We now look at 12 crystals that contain sodium. Their mean nearest-neighbour distance and minimum optical phonon frequency, as given below, come from PET-MAD-S 1.6 calculations carried out in UPET. Unlike the other columns, the mean atomic mass needs no calculation of the crystal. The formula fixes it.

| crystal | structure | mean nearest-neighbour distance (Å) | mean atomic mass (u) | min. optical phonon at Γ (cm⁻¹) |
|---|---|---|---|---|
| Na2TaNO6 | R32 | 1.67 | 34 | −196.73 |
| Na2ScInF6 | Fm-3m | 2.29 | 32 | −131.94 |
| KNa2InF6 | Fm-3m | 2.32 | 31 | −133.94 |
| RbNa3F4 | Cmmm | 2.38 | 29 | 57.89 |
| NaZnP | P6_3mc | 2.50 | 40 | 35.72 |
| NaInS2 | I-42d | 2.54 | 50 | 84.82 |
| NaNbS2 | P6_3/mmc | 2.58 | 45 | 56.98 |
| NaMgP | P6_3mc | 2.66 | 26 | 67.35 |
| NaSnHBr2 | P4/mmm | 2.68 | 61 | −694.87 |
| KNa2SbCl6 | P4/m | 2.77 | 42 | −122.78 |
| NaAlAg3 | P6/mmm | 2.78 | 75 | 55.97 |
| Na2Au3 | Immm | 2.83 | 127 | 48.24 |

Among these crystals, Na2Au3 has the largest mean nearest-neighbour distance, at 2.83 Å, and Na2TaNO6 the smallest mean nearest-neighbour distance, at 1.67 Å. There is a general tendency for the mean atomic mass to be higher in crystals whose mean nearest-neighbour distance is larger. An exception appears with NaMgP and Na2TaNO6. The mean atomic mass of NaMgP is lower (26 u, against 34 u for Na2TaNO6), even though NaMgP has the larger mean nearest-neighbour distance (2.66 Å, against 1.67 Å).

Some of the phonon frequencies in the table are listed as negative numbers. By convention, these are imaginary frequencies, and their presence means the structure is not stable as it stands.